## Minimum direct gaps of crystals that contain molybdenum

This table contains calculated values of minimum direct gaps for 9 crystals that contain molybdenum. The calculations used SCAN and were carried out in VASP. Atomic positions and cell parameters were taken from a preceding r2SCAN+rVV10 relaxation. Mean atomic mass is listed for reference. It is determined by the formula and not by the calculations. Synthesizability is outside the scope of these calculations, and some of the crystals exist only on paper.

```
crystal,minimum direct gap (eV),mean atomic mass (u)
WMoTe4 (P-6m2),0.983,131.70
WMo3Te8 (Imm2),1.042,124.37
MoTe2 (P6_3/mmc),1.091,117.05
W2Mo2Te5Se2S (Cm),1.016,115.63
WMo3Te5S3 (Cm),0.847,100.49
WMoSe4 (P-6m2),1.341,99.28
Mo4Te4Se3S (Cm),1.112,96.93
WMoS4 (P-6m2),1.549,68.01
ZnMoO4 (I4_1/a),2.127,37.55
```

Of all entries, ZnMoO4 has the largest minimum direct gap, 2.127 eV, and WMo3Te5S3 the smallest, 0.847 eV. Crystals with a higher mean atomic mass mostly have a smaller minimum direct gap. WMo3Te8 and WMo3Te5S3 deviate from this tendency. WMo3Te8 has the higher mean atomic mass of the two (124.37 u against 100.49 u), yet its minimum direct gap is larger than that of WMo3Te5S3 (1.042 eV against 0.847 eV).